Calculations with optB86b-vdW in VASP supplied the Fermi velocity and volume per atom shown below for 6 elemental crystals.

| crystal | mean Fermi velocity (×10⁵ m/s) | volume per atom (Å³) |
|---|---|---|
| Sn (Pm-3m) | 13.09 | 28.722 |
| Se (Pm-3m) | 15.72 | 22.398 |
| As (Pm-3m) | 15.72 | 20.284 |
| Au (P6_3/mmc) | 13.04 | 17.503 |
| Ir (fcc) | 7.78 | 14.382 |
| Ru (bcc) | 3.67 | 13.994 |

Crystals with a larger volume per atom tend to have a higher Fermi velocity as well, although the relation is not strict. The tendency does not hold for Sn and As. With a volume per atom of 28.722 Å³, Sn exceeds As (20.284 Å³), while its Fermi velocity of 13.09 ×10⁵ m/s is lower than the 15.72 ×10⁵ m/s of As. At one end of the range stands Sn, with a volume per atom of 28.722 Å³. At the other stands Ru, with 13.994 Å³.